### Calculated transverse speeds of sound of crystals that contain gallium

We ran PBE+D3(BJ)-ATM calculations in the unnamed plane-wave code for 6 crystals that contain gallium. The table shows the resulting transverse speeds of sound. The column with mean atomic mass needs no calculation. The formula fixes it.

\begin{tabular}{lrrr}
\hline
crystal & structure & transverse speed of sound (km/s) & mean atomic mass (u) \\
\hline
AlGaIn2S6 & P-6m2 & 2.7 & 52 \\
Sc3GaN4 & P4/mmm & 5.5 & 33 \\
AlGaIn2AsP3 & Cm & 2.9 & 62 \\
Ga2In2AsP3 & Cmm2 & 2.8 & 67 \\
AlGaIn2O6 & P-6m2 & 3.6 & 42 \\
AlGaIn2Se6 & P-6m2 & 1.9 & 80 \\
\hline
\end{tabular}

The transverse speed of sound is highest for Sc3GaN4, with 5.5 km/s, and lowest for AlGaIn2Se6, with 1.9 km/s. Crystals with a higher mean atomic mass mostly have a lower transverse speed of sound.

AlGaIn2AsP3 and AlGaIn2S6 break the trend. With 62 u, the mean atomic mass of AlGaIn2AsP3 is higher than the 52 u of AlGaIn2S6. The transverse speed of sound of AlGaIn2AsP3 is higher, though: 2.9 km/s against 2.7 km/s. The transverse speed of sound goes down with each step down the group. The values are AlGaIn2O6 3.6 km/s, AlGaIn2S6 2.7 km/s, AlGaIn2Se6 1.9 km/s.